**Calculated degree of spin polarisation near the Fermi level, maximum atomic spin moment and density of states near the Fermi level of crystals of space group Pmm2**

The table lists the degree of spin polarisation near the Fermi level, maximum atomic spin moment and density of states near the Fermi level of 9 crystals of space group Pmm2, calculated with PBEsol in VASP. Structures: relaxed with PBE before these calculations. Mean atomic mass: from the formula, not computed.

```
crystal	degree of spin polarisation (%)	max. spin moment of an atom (μB)	DOS within 0.2 eV of the Fermi level (states/eV per atom)	mean atomic mass (u)
MnPC	39	3.1	0.535	32.6
TaCo2Ni	41	1.4	0.869	89.4
FeCo2Ni	63	2.6	0.880	58.1
CoNiCu2	55	1.7	0.911	61.2
NbCo2Ni	37	1.4	0.922	67.4
MnFeCo2Ni4	30	3.1	0.991	57.9
ScHf2V	22	1.1	1.125	113.2
Co2NiMo	23	1.3	1.214	68.1
MnCo2Ni	17	2.3	1.530	57.9
```

A larger maximum atomic spin moment mostly goes with a lower mean atomic mass in this table. One case against the trend: for TaCo2Ni the maximum atomic spin moment is 1.4 μB and the mean atomic mass is 89.4 u, for Co2NiMo the maximum atomic spin moment is 1.3 μB and the mean atomic mass is 68.1 u. The larger maximum atomic spin moment here comes with the higher mean atomic mass. Averaged over the 3 crystals that contain manganese, the maximum atomic spin moment is 2.8 μB. Averaged over the others, it is 1.6 μB.